Calculated minimum direct gap and ionisation energy for a set of films that contain germanium

Below are 12 films that contain germanium with their minimum direct gap and ionisation energy. The values were calculated with PBE, using CP2K. The geometries come from a prior relaxation with PBEsol.

\begin{tabular}{lrrrr}
\hline
crystal & crystal structure & film & minimum direct gap (eV) & ionisation energy (eV) \\
\hline
SiGe2C(11-20) & P3m1 & 7.0 Å & 0.5 & 4.631 \\
SiGeO4(001) & C2 & 19.0 Å & 2.8 & 8.222 \\
Si2Ge5C(11-20) & P3m1 & 7.5 Å & 0.6 & 4.584 \\
Si2GeSn(11-20) & P3m1 & 6.1 Å, H-capped & 2.2 & 4.837 \\
LiGeBO4(100) & I-4 & 11.3 Å & 3.5 & 7.221 \\
Ge2TeSe(11-20) & R3m & 4.0 Å & 0.7 & 4.722 \\
SiGe3(11-20) & P3m1 & 5.9 Å, H-capped & 2.3 & 5.084 \\
Si4GeC(100) & Imm2 & 3.6 Å & 0.3 & 4.378 \\
Si3GeF(010) & – & 13 Å, H-capped, F at the surface & 0.8 & 7.042 \\
GeO2(100) & P4\_2/mnm & 6.6 Å & 2.3 & 8.534 \\
Ge2N2O(010) & Cc & 10.8 Å & 1.9 & 6.697 \\
Ge3C(11-20) & P3m1 & 3.6 Å & 0.5 & 4.629 \\
\hline
\end{tabular}

LiGeBO4(100) has the largest minimum direct gap in the table (3.5 eV). The smallest minimum direct gap belongs to Si4GeC(100) (0.3 eV). As a tendency, a larger minimum direct gap goes with a higher ionisation energy. Compare Si2GeSn(11-20) with Si3GeF(010): minimum direct gap 2.2 eV against 0.8 eV, ionisation energy 4.837 eV against 7.042 eV. The minimum direct gap of Si2GeSn(11-20) is larger, and still its ionisation energy is lower. LiGeBO4(100) and GeO2(100) do not fit the tendency either. With 3.5 eV, the minimum direct gap of LiGeBO4(100) is larger than the 2.3 eV of GeO2(100), but the ionisation energy of LiGeBO4(100) is lower, at 7.221 eV against 8.534 eV. Averaged over the 4 crystals that contain oxygen, the minimum direct gap is 2.6 eV, against 1.0 eV for the rest.